### Calculated minimum direct gaps of crystals that contain oxygen

This table gives the minimum direct gaps for 11 crystals that contain oxygen. The values come from calculations with GLLB-SC, done in GPAW 26.7.0. The crystal structures had been relaxed with LDA before these calculations. The mean atomic mass is not a result of the calculations. It follows from the formula.

| crystal | mean atomic mass (u) | minimum direct gap (eV) |
|---|---|---|
| SiO2 (P3_121) | 20.03 | 10.201 |
| HfO2 (rutile) | 70.16 | 7.087 |
| GeSnO4 (Pmn2_1) | 42.56 | 3.265 |
| Si3SnO8 (R3m) | 27.58 | 6.715 |
| GeO2 (P4_2/mnm) | 34.88 | 3.811 |
| Ba2CaWO6 (I4/m) | 59.46 | 5.345 |
| Sc3GaO6 (R3) | 30.06 | 7.777 |
| SiO2 (P4_2/mnm) | 20.03 | 8.973 |
| SnO2 (P4_2/mnm) | 50.24 | 3.343 |
| Si2GeO6 (C222) | 24.98 | 8.320 |
| CaZrO3 (P3m1) | 35.86 | 6.570 |

The table shows an inverse link. A higher mean atomic mass mostly comes with a smaller minimum direct gap. HfO2 and GeO2 go against this tendency. The mean atomic mass of HfO2 is higher, 70.16 u against 34.88 u. Yet its minimum direct gap is larger, 7.087 eV against 3.811 eV. Ba2CaWO6 is another exception. Its mean atomic mass is higher than that of GeSnO4, at 59.46 u against 42.56 u. Yet its minimum direct gap is larger, at 5.345 eV against 3.265 eV. Of all crystals in the table, SiO2 (P3_121) has the largest minimum direct gap, at 10.201 eV. The smallest minimum direct gap belongs to GeSnO4, at 3.265 eV.